Below are 9 gold-doped crystals. We calculated their change in volume per atom and distance to the site's neighbours with r2SCAN, using the unnamed code.

| crystal | crystal structure | defect | change in volume (%) | mean distance to neighbours (Å) |
|---|---|---|---|---|
| ZnIn2SnAs4 | I-42m | Au-doped, cell of 32 atoms | 0.69 | 2.527 |
| Pt2Ge | P-62m | Au-doped, cell of 27 atoms | 0.62 | 2.876 |
| Fe | fcc | Au-doped, cell of 27 atoms | 1.69 | 2.632 |
| Co5NiS8 | F-43m | Au-doped, cell of 56 atoms | 1.48 | 2.351 |
| ThNi2 | cubic Laves | Au-doped, cell of 24 atoms | 2.33 | 2.649 |
| Al3NiCuPt | R3m | Au-doped, cell of 24 atoms | 2.24 | 2.789 |
| Ti | hcp | Au-doped, cell of 36 atoms | −0.29 | 2.902 |
| PbTiO3 | P4mm | Au-doped, cell of 40 atoms | 1.48 | 2.043 |
| Mg2AsI | P3m1 | Au-doped, −0.75% biaxial strain in the (0001) plane, cell of 36 atoms | 0.08 | 2.537 |

Au-doped Ti has the smallest change in volume per atom of all entries. Au-doped ThNi2 has the largest change in volume per atom. Plot change in volume per atom against distance to the site's neighbours for these crystals. The points show no clear pattern.